For 10 crystals with the zinc-blende structure, lattice parameter a, formation energy, maximum zone-centre phonon frequency without LO shift and density were computed at the SevenNet-l3i5 level using SevenNet and are summarized in the table.

```json
[
  {"crystal": "ZnSe", "a (Å)": 5.74, "formation energy (eV/atom)": -0.72, "max. phonon at Γ, no LO shift (cm⁻¹)": 185.9, "density (g/cm³)": 5.070},
  {"crystal": "HfN", "a (Å)": 4.91, "formation energy (eV/atom)": -1.52, "max. phonon at Γ, no LO shift (cm⁻¹)": 390.6, "density (g/cm³)": 10.807},
  {"crystal": "TaN", "a (Å)": 4.76, "formation energy (eV/atom)": -0.72, "max. phonon at Γ, no LO shift (cm⁻¹)": 217.2, "density (g/cm³)": 11.991},
  {"crystal": "BN", "a (Å)": 3.62, "formation energy (eV/atom)": -1.24, "max. phonon at Γ, no LO shift (cm⁻¹)": 800.9, "density (g/cm³)": 3.481},
  {"crystal": "InBi", "a (Å)": 6.86, "formation energy (eV/atom)": 0.02, "max. phonon at Γ, no LO shift (cm⁻¹)": 121.8, "density (g/cm³)": 6.666},
  {"crystal": "BAs", "a (Å)": 4.82, "formation energy (eV/atom)": -0.03, "max. phonon at Γ, no LO shift (cm⁻¹)": 534.2, "density (g/cm³)": 5.085},
  {"crystal": "MoN", "a (Å)": 4.67, "formation energy (eV/atom)": -0.10, "max. phonon at Γ, no LO shift (cm⁻¹)": 390.1, "density (g/cm³)": 7.148},
  {"crystal": "InSb", "a (Å)": 6.64, "formation energy (eV/atom)": -0.11, "max. phonon at Γ, no LO shift (cm⁻¹)": 153.6, "density (g/cm³)": 5.356},
  {"crystal": "InAs", "a (Å)": 6.19, "formation energy (eV/atom)": -0.23, "max. phonon at Γ, no LO shift (cm⁻¹)": 196.8, "density (g/cm³)": 5.309},
  {"crystal": "MgO", "a (Å)": 4.62, "formation energy (eV/atom)": -2.59, "max. phonon at Γ, no LO shift (cm⁻¹)": 475.4, "density (g/cm³)": 2.719}
]
```

In most cases the maximum zone-centre phonon frequency without LO shift is lower where the lattice parameter a is larger. HfN deviates from this trend: its lattice parameter a (4.91 Å) exceeds that of TaN (4.76 Å), yet its maximum zone-centre phonon frequency without LO shift (390.6 cm⁻¹) is higher than that of TaN (217.2 cm⁻¹).